### Crystals that contain nickel: volume per atom, maximum zone-centre phonon frequency without LO shift, longitudinal speed of sound and density

Below are MACE-MPA-0 results for 20 crystals that contain nickel. The calculations were run in MACE 0.3.16 and give the volume per atom, maximum zone-centre phonon frequency without LO shift, longitudinal speed of sound and density of each crystal.

```
crystal	volume per atom (Å³)	max. phonon at Γ, no LO shift (cm⁻¹)	longitudinal speed of sound (km/s)	density (g/cm³)
CoNi3B2 (Fmm2)	8.8	487	6.9	8.12
V13Ni3 (P4/mmm)	12.9	269	6.4	6.74
TiNi2 (cubic Laves)	12.7	388	6.3	7.22
FeCo4Ni3 (P-4m2)	11.1	247	6.2	8.76
Co2NiPtB4 (Pm)	8.7	649	6.1	9.94
NiRh2 (P-3m1)	13.3	248	6.1	11.02
CoNi2Cu (Cmmm)	11.2	276	6.0	8.93
Co2NiCu (P4/mmm)	11.2	253	5.9	8.88
Mn2Ni3Rh3 (P-4m2)	12.9	232	5.8	9.59
Ni6WMo (P-6m2)	12.0	219	5.5	10.96
InNi6Sn (P4/mmm)	13.0	236	5.3	9.37
CsNiP3O9 (R3)	16.6	1190	5.3	3.07
FeCoNiPt (Pmmm)	12.6	227	5.2	12.14
Zr2V3Ni (R-3m)	16.1	190	5.0	6.79
Fe2Ni3Pt3 (P-4m2)	13.2	239	5.0	13.71
Ni4PtGe (P-6m2)	12.4	262	4.6	11.18
Ni4BiAs3 (Pmm2)	15.8	258	4.4	8.79
NiPO4 (P3_121)	14.3	879	4.1	2.97
InNi2Ag (P-6m2)	16.7	246	4.0	8.47
Ni3Cu2Sn2 (C2/m)	16.2	232	3.7	7.90
```

Of all crystals listed, CoNi3B2 has the highest longitudinal speed of sound (6.9 km/s). Ni3Cu2Sn2 has the lowest longitudinal speed of sound (3.7 km/s). The longitudinal speed of sound generally decreases with increasing volume per atom. This holds for most, though not necessarily all, of the crystals. An example against the trend is NiRh2. Its volume per atom of 13.3 Å³ exceeds the 12.4 Å³ of Ni4PtGe. Its longitudinal speed of sound of 6.1 km/s is nonetheless higher than that of Ni4PtGe, which is 4.6 km/s. The tendency also fails for V13Ni3 compared with Co2NiCu. The volume per atom is 12.9 Å³ for V13Ni3 and 11.2 Å³ for Co2NiCu, so V13Ni3 has the larger volume per atom. The longitudinal speed of sound is 6.4 km/s for V13Ni3 and 5.9 km/s for Co2NiCu, so that of V13Ni3 is higher. Splitting the table helps here. The 6 crystals that contain cobalt average 6.0 km/s in longitudinal speed of sound, and the rest average 5.1 km/s. CsNiP3O9 and InNi2Ag have nearly the same volume per atom, at 16.6 Å³ and 16.7 Å³. Their longitudinal speeds of sound differ clearly, at 5.3 km/s and 4.0 km/s.